# Computed data for crystals that contain oxygen: mean nearest-neighbour distance, formation energy and band gap

The table lists the calculated mean nearest-neighbour distance, formation energy and band gap of 14 crystals that contain oxygen, obtained with PBE in SIESTA 5.4.2. Mean atomic masses are taken from the formulas, not from the calculations.

| crystal | mean atomic mass (u) | mean nearest-neighbour distance (Å) | formation energy (eV/atom) | band gap (eV) |
|---|---|---|---|---|
| Ba2AgIO6 (Fm-3m) | 60.5 | 2.2410 | −1.3884 | 0.0 |
| ZnSnO2 (R3m) | 54.0 | 2.0898 | −1.1991 | 0.0 |
| Mn3WO8 (C2/m) | 39.7 | 1.9236 | −1.8842 | 0.0 |
| Mg2Zn3CdO6 (R3) | 37.8 | 2.0135 | −1.8110 | 1.3 |
| Ba2LaVO6 (I4/m) | 56.1 | 2.1429 | −2.9558 | 1.6 |
| MgZnO2 (F-43m) | 30.4 | 2.0010 | −2.0348 | 1.8 |
| CaZn2O3 (C2) | 36.5 | 2.0399 | −1.9593 | 1.8 |
| Sr2ZrTiO6 (P4/mmm) | 41.0 | 2.1654 | −3.3235 | 2.3 |
| CaSnBi2O6 (R-3) | 67.3 | 2.2014 | −1.6907 | 2.5 |
| Mg3AlGaO6 (R3m) | 24.1 | 1.9706 | −2.4605 | 2.7 |
| NaVZnO4 (Cmcm) | 29.0 | 1.8400 | −2.2012 | 3.3 |
| ZrHf2GeO8 (P2) | 54.1 | 2.0094 | −3.0301 | 3.4 |
| Sc2HfO5 (Cmc2_1) | 43.5 | 2.0464 | −3.6169 | 4.6 |
| CaLiSiHO4 (P2_1) | 17.5 | 1.5967 | −2.5542 | 4.9 |

Where the formation energy is higher, the band gap is mostly smaller. Against this tendency, CaSnBi2O6 has a higher formation energy than Ba2LaVO6 (−1.6907 eV/atom and −2.9558 eV/atom) and still a larger band gap (2.5 eV and 1.6 eV).